For 14 crystals that contain oxygen, we worked out the minimum direct gaps. The method was PBE0, and the program was VASP 6.6.1. The table shows the values. The structures used here come from an earlier relaxation with PBE. The mean atomic mass follows from the formula alone. It is not a result of the calculations.

```
crystal            mean atomic mass (u)  minimum direct gap (eV)
BeO (zinc blende)                    13                    10.02
MgO (rock salt)                      20                     6.94
HfSi3O8 (C2/m)                       33                     5.99
Mg2Zr3O8 (P6_3mc)                    35                     6.51
Nb2O5 (C2/m)                         38                     4.80
NbAsO4 (Pnna)                        39                     4.77
GeSnO4 (Cmmm)                        43                     3.09
Zr2HfTiO8 (Cmm2)                     45                     4.98
HfSiO4 (Cmmm)                        45                     4.25
SiPbO4 (P2_1)                        50                     3.20
Ta3VO10 (Pm)                         54                     3.72
WO3 (ReO3 type)                      58                     3.18
Rb3K3Ag2O2 (P4mm)                    62                     1.71
Ta2O5 (C2/m)                         63                     5.52
```

In the table, the minimum direct gap ranges from 1.71 eV for Rb3K3Ag2O2 to 10.02 eV for BeO. So BeO has the largest minimum direct gap and Rb3K3Ag2O2 the smallest minimum direct gap. In most cases, a larger minimum direct gap goes with a lower mean atomic mass. There may be exceptions. Ta2O5 does not fit the trend when compared with GeSnO4. It has the larger minimum direct gap of the two (5.52 eV and 3.09 eV). However, its mean atomic mass is higher (63 u and 43 u).